## Films with (001) faces: band gap, mean nearest-neighbour distance and ionisation energy

Each row of the table is one of 9 films with (001) faces, and the columns give the band gap, mean nearest-neighbour distance and ionisation energy. All values come from calculations with r2SCAN, run in the unnamed code.

```
crystal	crystal structure	film	band gap (eV)	mean nearest-neighbour distance (Å)	ionisation energy (eV)
ZnSb(001)	Pbca	8.1 Å	0.779	2.5961	4.807
TaGaO4(001)	P2/c	9.9 Å	3.426	1.8915	7.238
CaC2(001)	I4/mmm	6.3 Å	2.538	1.6744	6.149
InSb(001)	Pa-3	7.9 Å	0.764	2.8079	4.713
MgTe(001)	rock salt	17.9 Å	1.109	2.9020	5.163
LiNbO3(001)	C2/c	4.9 Å	3.430	1.8534	6.564
Al2O3(001)	C2/m	11.0 Å	3.600	1.7598	6.851
NaIO4(001)	I4_1/a	11.4 Å	2.817	1.8914	8.675
GeN2(001)	Pa-3	7.0 Å	1.349	1.6206	5.145
```

There is a tendency, with some exceptions, for the band gap to be larger in crystals where the ionisation energy is higher. Not every pair follows the trend. NaIO4(001), whose ionisation energy is higher than that of LiNbO3(001) (8.675 eV versus 6.564 eV), has a band gap of 2.817 eV, which is smaller than the 3.430 eV found for LiNbO3(001).

For the 4 crystals in the table that contain oxygen, the ionisation energy averages 7.332 eV, while the remaining crystals average 5.195 eV. The ionisation energy ranges from 4.713 eV for InSb(001) to 8.675 eV for NaIO4(001).